## Calculated work function and density of states near the Fermi level for films with (001) faces

The table below lists the work function and density of states near the Fermi level of 13 films with (001) faces, all calculated with r2SCAN+rVV10 in VASP 6.6.1. Before these calculations, each structure was relaxed with another method, PBE.

| crystal | crystal structure | film | work function (eV) | DOS within 0.2 eV of the Fermi level (states/eV per atom) |
|---|---|---|---|---|
| YS(001) | rock salt | 16.6 Å | 2.3 | 0.389 |
| Nb3Mo4(001) | C2/m | 14.2 Å | 3.7 | 0.745 |
| Fe(001) | bcc | 15.6 Å | 3.9 | 0.649 |
| MgPb(001) | C2/m | 10.7 Å | 3.9 | 0.439 |
| YBi(001) | rock salt | 19.0 Å | 4.1 | 0.087 |
| TiVSi4(001) | P2/c | 8.1 Å | 4.2 | 0.578 |
| CrTe(001) | rock salt | 17.2 Å | 4.3 | 0.398 |
| TiAl2(001) | I4_1/amd | 18.2 Å | 4.4 | 0.425 |
| CoWP(001) | Pnma | 13.5 Å | 4.4 | 0.626 |
| NiCu4(001) | C2/m | 10.9 Å | 4.5 | 0.466 |
| V2Cl(001) | C222 | 5.7 Å | 4.7 | 2.220 |
| PdGe(001) | – | 10 Å, Ge at the surface | 4.7 | 0.496 |
| NiSb2(001) | Pnnm | 9.7 Å | 4.8 | 0.490 |

Among these crystals, no consistent link between the density of states near the Fermi level and the work function stands out.